Films that contain tin compared by work function and density of states near the Fermi level

Each row of the table is one of 14 films that contain tin, and the columns give the work function and density of states near the Fermi level. These values were obtained by calculation with LDA in VASP. The geometry of each crystal comes from an earlier relaxation with r2SCAN, a separate method.

| crystal | crystal structure | film | work function (eV) | DOS within 0.2 eV of the Fermi level (states/eV per atom) |
|---|---|---|---|---|
| CdSnAs2(11-20) | R-3m | 8.0 Å | 4.915 | 0.445 |
| Cu3Sn(100) | Pmmn | 6.4 Å | 4.859 | 0.369 |
| Cu2SnTe3(010) | Imm2 | 12.9 Å | 4.747 | 0.100 |
| Ni3Sn4(110) | C2/m | 11.4 Å | 4.670 | 0.625 |
| Si3Ge3Sn2C2(11-20) | R3m | 7.5 Å | 4.661 | 0.281 |
| Ni3Sn3Bi(010) | Cm | 10.2 Å | 4.658 | 0.591 |
| CuAuSnBi(11-20) | P3m1 | 8.7 Å | 4.648 | 0.453 |
| CuAuSn2(11-20) | P312 | 3.7 Å | 4.620 | 0.448 |
| PdSn(001) | Pnma | 12.6 Å | 4.490 | 0.480 |
| CoCuSn4(101) | P4/mmm | 14.4 Å | 4.456 | 0.511 |
| ZrHfSn(10-10) | P-62m | 20.0 Å | 4.059 | 0.820 |
| LiMgPdSn(110) | F-43m | 4.5 Å | 4.011 | 0.451 |
| Nb4Sn3(101) | I4/mmm | 10.6 Å | 3.953 | 0.764 |
| Ca2GeSn(010) | Amm2 | 9.3 Å | 3.618 | 0.654 |

The highest density of states near the Fermi level belongs to ZrHfSn(10-10) (0.820 states/eV per atom), the lowest to Cu2SnTe3(010) (0.100 states/eV per atom). A crystal with a higher density of states near the Fermi level will, more often than not, have a smaller work function. The trend breaks for Ni3Sn4(110) and LiMgPdSn(110): Ni3Sn4(110) has a higher density of states near the Fermi level (0.625 states/eV per atom, against 0.451 states/eV per atom for LiMgPdSn(110)), but the work function of Ni3Sn4(110) is larger, at 4.670 eV against 4.011 eV. Averaged over the 5 crystals that contain copper, the density of states near the Fermi level is 0.376 states/eV per atom, compared with 0.568 states/eV per atom for the remaining crystals.